Crystals of space group P3m1: bulk modulus, Poisson's ratio and elastic constant C33

Calculated values of the bulk modulus, Poisson's ratio and elastic constant C33 are reported here for 6 crystals of space group P3m1. All calculations used PBEsol as implemented in VASP.

| crystal | bulk modulus (GPa) | Poisson's ratio | C33 (GPa) |
|---|---|---|---|
| Ge2SnTe3 | 42 | 0.21 | 53 |
| AlAgS2 | 88 | 0.32 | 197 |
| Sn3TeSeS | 54 | 0.26 | 75 |
| Ag2ICl | 34 | 0.44 | 42 |
| HfNbW2N4 | 345 | 0.33 | 574 |
| Si3Sn | 74 | 0.27 | 169 |

For these crystals, bulk modulus and Poisson's ratio vary largely independently of one another. Separating the table into the 3 crystals that contain tin and the rest gives mean values of Poisson's ratio of 0.25 and 0.36, respectively. The highest Poisson's ratio in the table belongs to Ag2ICl (0.44). The lowest belongs to Ge2SnTe3 (0.21).